**Summary of calculated static permittivity, mean nearest-neighbour distance and minimum optical phonon frequency in crystals of space group Cmcm**

Below are 8 crystals of space group Cmcm with their static permittivity, mean nearest-neighbour distance and minimum optical phonon frequency, each calculated with r2SCAN using the unnamed plane-wave code.

| crystal | static relative permittivity | mean nearest-neighbour distance (Å) | min. optical phonon at Γ (cm⁻¹) |
|---|---|---|---|
| RbBF4 | 4 | 1.64 | 11.2 |
| NaBF4 | 4 | 1.55 | 40.5 |
| BaMgSO | 18 | 2.32 | 61.7 |
| Ba2SrO3 | 20 | 2.63 | 85.8 |
| SrO2 | 6 | 1.83 | 94.2 |
| MgGeO3 | 20 | 1.93 | 128.0 |
| MgSiO3 | 14 | 1.84 | 206.7 |
| C | 6 | 1.52 | 238.6 |

Crystals with a larger mean nearest-neighbour distance mostly have a higher static permittivity as well, though the trend is not strict. One exception is RbBF4, with a mean nearest-neighbour distance of 1.64 Å and a static permittivity of 4, compared with C, with a mean nearest-neighbour distance of 1.52 Å and a static permittivity of 6. Its mean nearest-neighbour distance is larger, but its static permittivity is lower. The crystals SrO2 and MgSiO3 have nearly the same mean nearest-neighbour distance, 1.83 Å and 1.84 Å, but clearly different values of static permittivity, 6 and 14.